## A look at formation energy, lattice parameter a and density in crystals of the Cu3Au type that contain silver

Calculations with PET-MAD-S 1.6, run in UPET, supplied the formation energy, lattice parameter a and density of the 10 crystals of the Cu3Au type that contain silver collected in the table below. The mean atomic mass shown alongside follows from the formula alone and is not a calculated result.

```
crystal  formation energy (eV/atom)  mean atomic mass (u)  a (Å)  density (g/cm³)
Li3Ag                       -0.1027                  32.2   4.08            3.156
Al3Ag                        0.0115                  47.2   4.01            4.870
AgAs3                        0.5562                  83.2   4.24            7.248
MgAg3                       -0.1237                  87.0   4.13            8.204
ZnAg3                       -0.0143                  97.2   4.04            9.766
InAg3                       -0.0335                 109.6   4.19            9.870
AgSb3                        0.3754                 118.3   4.65            7.822
Ag3Pt                       -0.0163                 129.7   4.06           12.892
AgW3                         0.6582                 164.8   3.98           17.427
AgAu3                       -0.0308                 174.7   4.14           16.401
```

The lattice parameter a spans a range from 3.98 Å for AgW3 up to 4.65 Å for AgSb3. Comparing the density with the lattice parameter a reveals no obvious pattern among these crystals.